Listed below are the density of states near the Fermi level and work function of 19 films with (10-10) faces, each computed at the PBEsol level with GPAW.

```
crystal,crystal structure,film,DOS within 0.2 eV of the Fermi level (states/eV per atom),work function (eV)
PdTe(10-10),NiAs type,7.2 Å,0.53,4.7
CuAu2Sn3(10-10),P-3m1,3.7 Å,0.52,4.4
TaMoN2(10-10),–,"7 Å, N at the surface",0.44,4.5
ZrRuP(10-10),P-62m,16.7 Å,0.67,3.6
CuO(10-10),wurtzite,5.3 Å,0.70,5.7
ScAuGe(10-10),P6_3mc,3.7 Å,1.16,4.5
ZrTaN2(10-10),P-3m1,10.4 Å,0.47,4.1
Ta2NbC3(10-10),P-3m1,5.4 Å,0.37,4.3
CaGe2(10-10),P6_3mc,3.5 Å,0.82,4.3
Ru(10-10),hcp,7.0 Å,1.41,4.9
TaN(10-10),NiAs type,7.7 Å,0.41,4.0
HfMnGe(10-10),P-62m,5.7 Å,0.92,3.8
In3Ni2(10-10),P-3m1,11.3 Å,0.50,4.5
AuSn(10-10),NiAs type,11.3 Å,0.49,4.4
WMo2(10-10),CdI2 type,11.5 Å,0.70,4.1
Ag(10-10),–,"10 Å, Ag at the surface",0.29,4.5
Ti3Nb(10-10),–,"10 Å, Nb at the surface",1.69,4.8
NiTe(10-10),–,"14 Å, Te at the surface",0.61,4.7
Hf(10-10),hcp,13.7 Å,1.18,4.0
```

A comparison of the work function with the density of states near the Fermi level revealed no systematic connection for these crystals. Among these crystals, the density of states near the Fermi level reached its maximum of 1.69 states/eV per atom for Ti3Nb(10-10) and its minimum of 0.29 states/eV per atom for Ag(10-10).